Results for crystals of space group Immm that contain sulfur: lattice parameter c, lattice parameter b and volume per atom

In the table, calculated values of the lattice parameter c, lattice parameter b and volume per atom are given for 6 crystals of space group Immm that contain sulfur. The calculations were performed with CP2K at the LDA level.

```
crystal,c (Å),b (Å),volume per atom (Å³)
SnPb2TeS2,12.598,5.99,26.41
Pb3Se2S,12.592,5.94,26.19
Sn3Se2S,12.358,5.84,24.82
SnPb2S3,12.240,5.77,24.00
Cd3Se2S,11.745,5.54,21.09
Ge3Se2S,11.544,5.45,20.19
```

In this table, the order by the volume per atom and the order by the lattice parameter b are identical. The largest lattice parameter b in the table is found for SnPb2TeS2 (5.99 Å), and the smallest for Ge3Se2S (5.45 Å). Volumes calculated with LDA are usually slightly smaller than measured ones, so the densities come out slightly too high.